**Results for crystals with the antifluorite structure: mean nearest-neighbour distance, maximum zone-centre phonon frequency without LO shift and minimum optical phonon frequency**

For this sheet I ran PBE calculations in GPAW on 12 crystals with the antifluorite structure. The table gives the resulting mean nearest-neighbour distance, maximum zone-centre phonon frequency without LO shift and minimum optical phonon frequency. The mean atomic mass is not a result of my calculations. It follows directly from the formula.

```
crystal,mean nearest-neighbour distance (Å),"max. phonon at Γ, no LO shift (cm⁻¹)",mean atomic mass (u),min. optical phonon at Γ (cm⁻¹)
Be2Sn,2.52,345.8,46,274.3
V2Ni,2.42,228.5,54,216.2
V2Co,2.41,243.1,54,214.1
Ru2P,2.40,351.6,78,197.4
Mg2Pt,2.72,268.4,81,192.4
Fe2Ni,2.38,267.1,57,189.3
Mg2Sn,2.95,210.4,56,184.6
Ir2P,2.42,316.4,138,175.8
Mg2Pb,2.99,197.4,85,165.9
Ga2Pt,2.60,163.5,112,155.4
Ca2Sn,3.28,169.4,66,141.0
Mg2Bi,3.09,149.4,86,140.2
```

The maximum zone-centre phonon frequency without LO shift and the mean nearest-neighbour distance tend to move in opposite directions: where the maximum zone-centre phonon frequency without LO shift is higher, the mean nearest-neighbour distance is mostly smaller. One counterexample is Be2Sn compared with V2Co. Its maximum zone-centre phonon frequency without LO shift is higher (345.8 cm⁻¹ versus 243.1 cm⁻¹), while its mean nearest-neighbour distance is larger (2.52 Å versus 2.41 Å).

In the series Be2Sn 2.52 Å, Mg2Sn 2.95 Å, Ca2Sn 3.28 Å, one element moves down its group and the mean nearest-neighbour distance increases every time. The mean nearest-neighbour distance ranges from 2.38 Å for Fe2Ni up to 3.28 Å for Ca2Sn.